**Crystals that contain chromium: Drude plasma energy, formation energy and product of resistivity and mean free path**

Below are Drude plasma energy, formation energy and product of resistivity and mean free path for 9 crystals that contain chromium, as obtained from calculations with PBEsol in VASP. The mean atomic mass follows directly from the composition and is not a calculation result.

| crystal | structure | Drude plasma energy (eV) | mean atomic mass (u) | formation energy (eV/atom) | resistivity × mean free path (×10⁻¹⁶ Ω m²) |
|---|---|---|---|---|---|
| TiCrCN | R3m | 4.68 | 31 | −0.84 | 8.7 |
| CrB | Cmcm | 5.39 | 31 | −0.58 | 6.5 |
| Hf2CrCN2 | I4/mmm | 5.45 | 75 | −1.22 | 11.8 |
| VCr | CsCl type | 7.50 | 51 | −0.09 | 5.6 |
| CrMoB4 | Immm | 5.31 | 32 | −0.34 | 8.2 |
| V3Cr | Fm-3m | 7.84 | 51 | −0.04 | 4.0 |
| VCrB4 | Immm | 4.53 | 24 | −0.59 | 10.1 |
| CrFe | P4/mmm | 4.19 | 54 | 0.03 | 9.7 |
| CrC | WC type | 4.07 | 32 | −0.14 | 12.6 |

Product of resistivity and mean free path and Drude plasma energy tend to move in opposite directions here. Crystals with a larger product of resistivity and mean free path mostly show a lower Drude plasma energy. Compared with TiCrCN, Hf2CrCN2 has a larger product of resistivity and mean free path (11.8 ×10⁻¹⁶ Ω m² against 8.7 ×10⁻¹⁶ Ω m²) but a higher Drude plasma energy (5.45 eV against 4.68 eV), contrary to the tendency. Mean product of resistivity and mean free path: 11.0 ×10⁻¹⁶ Ω m² for the 3 crystals that contain carbon, 7.3 ×10⁻¹⁶ Ω m² for the remaining ones. The largest product of resistivity and mean free path in the table belongs to CrC (12.6 ×10⁻¹⁶ Ω m²), the smallest to V3Cr (4.0 ×10⁻¹⁶ Ω m²).